### Maximum zone-centre phonon frequency without LO shift and lattice parameter a for crystals of the CsCl type that contain indium

Calculated values of maximum zone-centre phonon frequency without LO shift and lattice parameter a are reported here for 17 crystals of the CsCl type that contain indium. They were obtained with VASP 6.6.1 at the PBEsol level.

\begin{tabular}{lrr}
\hline
crystal & max. phonon at Γ, no LO shift (cm⁻¹) & a (Å) \\
\hline
BaIn & 94 & 4.19 \\
SrIn & 113 & 4.01 \\
LaIn & 104 & 3.89 \\
InPb & 80 & 3.82 \\
GdIn & 115 & 3.74 \\
InSn & 90 & 3.74 \\
InSb & 86 & 3.73 \\
YIn & 134 & 3.71 \\
InGe & 105 & 3.52 \\
ZrIn & 173 & 3.50 \\
AlIn & 164 & 3.50 \\
HfIn & 149 & 3.48 \\
InPt & 129 & 3.27 \\
InPd & 145 & 3.25 \\
InIr & 163 & 3.21 \\
InRh & 179 & 3.19 \\
InRu & 203 & 3.19 \\
\hline
\end{tabular}

InRu shows the highest maximum zone-centre phonon frequency without LO shift of all entries, 203 cm⁻¹. At the other end of the range lies InPb, with 80 cm⁻¹. There is a general tendency for the maximum zone-centre phonon frequency without LO shift to decrease as the lattice parameter a increases. SrIn and InSb provide a counterexample. The lattice parameter a of SrIn is larger (4.01 Å against 3.73 Å), but the maximum zone-centre phonon frequency without LO shift of SrIn is higher (113 cm⁻¹ against 86 cm⁻¹).